# Crystals of space group Amm2 that contain carbon: mean nearest-neighbour distance and formation energy

Calculations with PBE in GPAW gave the mean nearest-neighbour distance and formation energy of 16 crystals of space group Amm2 that contain carbon, which are listed here.

| crystal | mean nearest-neighbour distance (Å) | formation energy (eV/atom) |
|---|---|---|
| LiBC5 | 1.5869 | -0.2331 |
| BaBC7 | 1.6242 | -0.2242 |
| BaB2C6 | 1.6308 | -0.2446 |
| RbB2C6 | 1.6479 | -0.0767 |
| LiSn2C4 | 1.8037 | 0.6793 |
| YCoC2 | 1.8336 | -0.4221 |
| YIrC2 | 1.8766 | -0.3480 |
| Al3B5C | 1.9143 | 0.1273 |
| Ge5C3 | 1.9913 | 0.8656 |
| Si5C | 2.0989 | 0.2851 |
| Ta7WCN5 | 2.1723 | -0.7506 |
| NbWMoC3 | 2.2033 | -0.1982 |
| LaYRe4Si2C2 | 2.2255 | -0.4514 |
| TaNb4C3N2 | 2.2428 | -0.6232 |
| Ge7C | 2.2679 | 0.3270 |
| TaNb4C5 | 2.2707 | -0.2200 |

At 0.8656 eV/atom, the formation energy of Ge5C3 is the highest in the set. That of Ta7WCN5, -0.7506 eV/atom, is the lowest. In these data, the formation energy gives no clear indication of the mean nearest-neighbour distance.

BaBC7 and TaNb4C5 have nearly the same formation energy (-0.2242 eV/atom and -0.2200 eV/atom), but their mean nearest-neighbour distance differs clearly: 1.6242 Å against 2.2707 Å. The 3 crystals that contain tantalum have a mean formation energy of -0.5313 eV/atom, the others one of 0.0066 eV/atom.